**Mean nearest-neighbour distances of crystals of space group P3m1**

Here are calculated mean nearest-neighbour distances for 11 crystals of space group P3m1. The calculations were done with PBEsol in Quantum ESPRESSO 7.5. The mean atomic mass is not a calculated result. It follows from the formula.

| crystal | mean nearest-neighbour distance (Å) | mean atomic mass (u) |
|---|---|---|
| TiSi5C6 | 1.8957 | 21.70 |
| PbC5 | 1.6912 | 44.54 |
| AlGaAsN | 2.0850 | 46.41 |
| AlGa4InP6 | 2.3726 | 50.54 |
| Y2ScAlIn4N8 | 2.1067 | 51.32 |
| AlSbP2 | 2.4283 | 52.67 |
| MnCdS2 | 2.4182 | 57.87 |
| Si5Ge11 | 2.4107 | 58.71 |
| BaSrPbF6 | 2.5211 | 60.68 |
| In2BAsP2 | 2.2853 | 62.89 |
| GeSn | 2.6244 | 95.67 |

Of all entries, GeSn has the largest mean nearest-neighbour distance, at 2.6244 Å, and PbC5 has the smallest, at 1.6912 Å. Crystals with a higher mean atomic mass mostly have a larger mean nearest-neighbour distance as well, though not in every case. One exception is In2BAsP2: its mean atomic mass is higher than that of AlSbP2 (62.89 u against 52.67 u), yet its mean nearest-neighbour distance is smaller (2.2853 Å against 2.4283 Å).